The table below lists the density, volume per atom and band gap of 9 crystals that contain sulfur, as calculated with PBE in VASP 6.6.1. Of the quantities listed, only the mean atomic mass is obtained from the formula rather than from the calculations.

```
crystal     structure  density (g/cm³)  mean atomic mass (u)  volume per atom (Å³)  band gap (eV)
Be3CdS4          P3m1            3.271                 33.46                  17.0            1.9
KGdRu2S6       P4/mmm            4.826                 59.08                  20.3            0.0
Zn2CdSeS2       I-4m2            4.610                 64.38                  23.2            1.2
Sr4Se3S          R-3m            4.232                 77.43                  30.4            2.2
Ta4MnS8      P6_3/mmc            7.121                 79.63                  18.6            0.0
Ge4Te2SeS        P2/m            5.636                 82.09                  24.2            0.2
Be2HgTe2S        P3m1            5.843                 84.31                  24.0            0.0
Cd3HgSe3S          Pm            5.754                100.85                  29.1            0.1
Hg5TeSe2S2        R3m            7.382                135.26                  30.4            0.0
```

Averaged over the 3 crystals that contain mercury, the band gap is 0.0 eV. For the remaining crystals the mean is 0.9 eV. On the whole, the crystals with the higher density are those with the smaller band gap. Cd3HgSe3S and KGdRu2S6 form an exception: with density values of 5.754 g/cm³ and 4.826 g/cm³, the band gap of Cd3HgSe3S (0.1 eV) is larger than that of KGdRu2S6 (0.0 eV).